Values of density and lattice parameter a are given for 8 crystals of the NiAs type. They were obtained from PET-OMat-S calculations run in UPET.

| crystal | density (g/cm³) | a (Å) |
|---|---|---|
| CoP | 6.2 | 3.37 |
| RhB | 9.2 | 3.38 |
| InAs | 6.5 | 3.99 |
| SbSe | 6.4 | 3.83 |
| CrTe | 6.4 | 4.12 |
| InP | 5.6 | 3.88 |
| InSb | 6.6 | 4.30 |
| InN | 7.9 | 3.30 |

The lattice parameter a is largest for InSb and smallest for InN, at 4.30 Å and 3.30 Å respectively. No clear relation between lattice parameter a and density appears in this table.